**Calculated lattice parameter a, effective hole mass, effective electron mass and minimum direct gap of crystals of space group Imm2 that contain arsenic**

Here 8 crystals of space group Imm2 that contain arsenic are set out with their lattice parameter a, effective hole mass, effective electron mass and minimum direct gap. None of these figures is measured: each was computed with LDA in CP2K.

| crystal | a (Å) | hole mass (mₑ) | electron mass (mₑ) | minimum direct gap (eV) |
|---|---|---|---|---|
| As3N5 | 2.8340 | 1.389 | 0.36 | 1.703 |
| B3Sb2As | 3.5620 | 0.233 | 0.29 | 1.325 |
| Sc2Al2GaAs5 | 4.0259 | 0.407 | 0.87 | 1.004 |
| Ga3As2P | 3.9216 | 0.114 | 0.05 | 0.821 |
| Al2GaIn2As5 | 4.0926 | 0.100 | 0.04 | 0.547 |
| AlGaInAs3 | 4.0691 | 0.088 | 0.04 | 0.474 |
| B5SbAs2P2 | 3.3380 | 0.265 | 0.33 | 0.470 |
| Al2GaB2As5 | 3.6857 | 0.236 | 0.36 | 0.300 |

Looking down the lattice parameter a column, the values run from 2.8340 Å for As3N5 up to 4.0926 Å for Al2GaIn2As5. As a general tendency, where the lattice parameter a is larger, the effective hole mass is smaller. This does not hold for every pair. Although the lattice parameter a of Sc2Al2GaAs5 (4.0259 Å) is larger than that of B3Sb2As (3.5620 Å), the effective hole mass of Sc2Al2GaAs5 is larger: 0.407 mₑ against 0.233 mₑ. Splitting the table, the mean lattice parameter a is 3.9590 Å for the 5 crystals that contain gallium and 3.2447 Å for the remaining ones.